### Computed ionisation energy and minimum direct gap for films that contain indium

The table below lists the ionisation energy and minimum direct gap of 14 films that contain indium, all calculated with HSE06@PBE in GPAW. The crystal structures had been relaxed with PBEsol before these calculations.

| crystal | crystal structure | film | ionisation energy (eV) | minimum direct gap (eV) |
|---|---|---|---|---|
| LiInO2(100) | I4_1/amd | 6.5 Å | 6.57 | 3.524 |
| AlInO3(11-20) | R3c | 10.3 Å | 7.85 | 3.380 |
| AlGaIn2O6(11-20) | R-3 | 10.5 Å | 7.88 | 3.008 |
| Al2InAsP2(100) | Imm2 | 4.0 Å | 6.12 | 2.761 |
| NaInSe2(11-20) | R-3m | 7.9 Å | 6.02 | 2.646 |
| AlGaIn3P5(010) | Cm | 4.0 Å | 5.98 | 2.550 |
| In2AsP(110) | I-42d | 4.2 Å | 5.58 | 2.331 |
| AlIn2P3(100) | I-4m2 | 8.1 Å | 5.76 | 2.313 |
| Ga3InAs2P2(010) | Cm | 8.0 Å | 5.51 | 2.136 |
| InAlSb2(110) | I-42d | 4.5 Å | 5.25 | 1.924 |
| AlGaInAs3(100) | Imm2 | 10.3 Å | 5.31 | 1.631 |
| Al2InN3(10-10) | – | 8 Å, In at the surface | 5.60 | 1.567 |
| GaInAsP(010) | Pm | 10.2 Å | 5.44 | 1.567 |
| GaInN2(010) | Pmc2_1 | 17.5 Å | 5.88 | 1.445 |

The largest minimum direct gap in the table was found for LiInO2(100), at 3.524 eV. The smallest minimum direct gap was that of GaInN2(010), at 1.445 eV. In most cases, a crystal with a larger minimum direct gap also showed a higher ionisation energy. One case ran the other way: Ga3InAs2P2(010), with the larger minimum direct gap (2.136 eV against 1.445 eV for GaInN2(010)), had an ionisation energy of 5.51 eV, lower than the 5.88 eV of GaInN2(010). For the 3 crystals that contain oxygen, the mean minimum direct gap came to 3.304 eV. For the remaining crystals it came to 2.079 eV.